Computed minimum optical phonon frequency, density and volume per atom of crystals of space group P3m1

Calculations with PBE in the unnamed plane-wave code gave the minimum optical phonon frequency, density and volume per atom for 13 crystals of space group P3m1, which are tabulated below.

```
crystal	min. optical phonon at Γ (cm⁻¹)	density (g/cm³)	volume per atom (Å³)
AlBPN	184.06	3.0	11.6
GaBPN	158.12	4.3	12.0
InBPN	129.52	5.0	14.1
AlBP2	128.86	2.6	16.1
MgBe3O4	128.46	2.9	8.3
LiYTeSe	88.66	4.8	26.2
Al3As2P	68.35	3.2	22.6
AlGa2SbAs2	48.33	4.7	25.9
Ga5InAsP5	42.04	4.3	22.2
AlB2Sb3	35.60	5.2	21.9
NaCuCl2	22.49	2.7	24.3
Ge13Pb3	19.82	6.0	27.3
Mg2Hg2TeSe3	19.32	5.5	30.5
```

Across the table, the minimum optical phonon frequency mostly decreased where the volume per atom increased. The tendency did not hold for LiYTeSe compared with AlB2Sb3: with a larger volume per atom (26.2 Å³ against 21.9 Å³), LiYTeSe had a higher minimum optical phonon frequency, 88.66 cm⁻¹ against 35.60 cm⁻¹. The trend was likewise not followed by GaBPN relative to MgBe3O4. The volume per atom was 12.0 Å³ for GaBPN and 8.3 Å³ for MgBe3O4, while the minimum optical phonon frequency was 158.12 cm⁻¹ for GaBPN and 128.46 cm⁻¹ for MgBe3O4, so a larger volume per atom was paired with a minimum optical phonon frequency that was higher. The highest minimum optical phonon frequency in the table was found for AlBPN, at 184.06 cm⁻¹, and the lowest for Mg2Hg2TeSe3, at 19.32 cm⁻¹. Averaged over the 3 crystals that contain nitrogen, the minimum optical phonon frequency was 157.23 cm⁻¹. The remaining crystals averaged 60.19 cm⁻¹. The minimum optical phonon frequency decreased monotonically down the group in the series AlBPN 184.06 cm⁻¹, GaBPN 158.12 cm⁻¹, InBPN 129.52 cm⁻¹. PBE usually gives volumes slightly larger than measured, and therefore densities slightly too low. These results did not indicate whether all listed crystals are accessible in practice, and some of them have been described only on paper.